### Computed electron affinity, band gap, surface energy and ionisation energy across a set of films with (100) faces

For each of 8 films with (100) faces, the following table gives the electron affinity, band gap, surface energy and ionisation energy as calculated with PBEsol in Quantum ESPRESSO.

| crystal | crystal structure | film | electron affinity (eV) | band gap (eV) | surface energy (J/m²) | ionisation energy (eV) |
|---|---|---|---|---|---|---|
| HfO2(100) | I4_1/amd | 6.0 Å | 2.498 | 3.973 | 1.1 | 6.471 |
| La4H3N3(100) | P2/m | 18.0 Å | 2.532 | 1.280 | 0.7 | 3.813 |
| LaInO3(100) | Pnma | 5.9 Å | 3.163 | 2.277 | 1.0 | 5.440 |
| ZrTiO4(100) | I-4m2 | 7.8 Å | 3.791 | 3.037 | 0.7 | 6.827 |
| GaAlN2(100) | P-4m2 | 4.7 Å | 4.024 | 1.369 | 2.3 | 5.393 |
| CdPbSe2(100) | Pmn2_1 | 6.1 Å | 4.201 | 0.754 | 0.6 | 4.955 |
| HfTiO4(100) | C2 | 7.3 Å | 4.512 | 3.177 | 1.0 | 7.688 |
| ScBS3(100) | I-4m2 | 3.4 Å | 4.544 | 1.149 | 0.5 | 5.693 |

Across the table, the band gap ranges from 0.754 eV for CdPbSe2(100) to 3.973 eV for HfO2(100). Moving to entries with a larger band gap, one usually finds that the ionisation energy is higher as well.

This does not hold for GaAlN2(100) compared with ScBS3(100). With a larger band gap, 1.369 eV versus 1.149 eV, GaAlN2(100) nonetheless has a lower ionisation energy, 5.393 eV versus 5.693 eV. The 4 crystals that contain oxygen have a mean band gap of 3.116 eV, compared with 1.138 eV for the rest.